A comparison of mean nearest-neighbour distance and density for crystals of two elements

Using r2SCAN in the unnamed code, the mean nearest-neighbour distance and density were calculated for 16 crystals of two elements, and these values make up the table below. The mean atomic mass is included for comparison, and it is obtained from the chemical formula rather than from the calculations.

| crystal | mean nearest-neighbour distance (Å) | density (g/cm³) | mean atomic mass (u) |
|---|---|---|---|
| AuBi (NiAs type) | 2.90 | 13.1 | 202.97 |
| NiRu2 (P-62m) | 2.57 | 11.5 | 86.94 |
| Ag3Pd (Cu3Au type) | 2.86 | 10.8 | 107.51 |
| Zn5Au (P-62m) | 2.70 | 10.0 | 87.31 |
| Ag3Sn (Pmmn) | 2.95 | 9.8 | 110.58 |
| In4Au (I4/mmm) | 3.11 | 9.1 | 131.25 |
| Fe7Ni2 (P-31m) | 2.49 | 8.0 | 56.48 |
| GePb (zinc blende) | 2.75 | 7.3 | 139.91 |
| ZrCu (WC type) | 2.81 | 7.2 | 77.39 |
| NiO (R-3m) | 2.08 | 6.9 | 37.35 |
| FeP (Pnma) | 2.22 | 6.4 | 43.41 |
| TeSe (P4/mmm) | 2.93 | 6.3 | 103.29 |
| Ni3N4 (Fd-3m) | 1.85 | 6.2 | 33.16 |
| AlCu (CsCl type) | 2.56 | 5.8 | 45.26 |
| GaSb (wurtzite) | 2.65 | 5.5 | 95.74 |
| YAl3 (P6_3/mmc) | 2.83 | 3.6 | 42.46 |

Crystals with a higher mean atomic mass tend to have a larger mean nearest-neighbour distance as well, although this is a general tendency and not a strict rule. NiRu2 does not follow this trend, however: its mean atomic mass is higher than that of YAl3 (86.94 u against 42.46 u), yet its mean nearest-neighbour distance, 2.57 Å, is smaller than the 2.83 Å of YAl3. The two ends of the range of mean nearest-neighbour distance are In4Au, with the largest mean nearest-neighbour distance of 3.11 Å, and Ni3N4, with the smallest mean nearest-neighbour distance of 1.85 Å.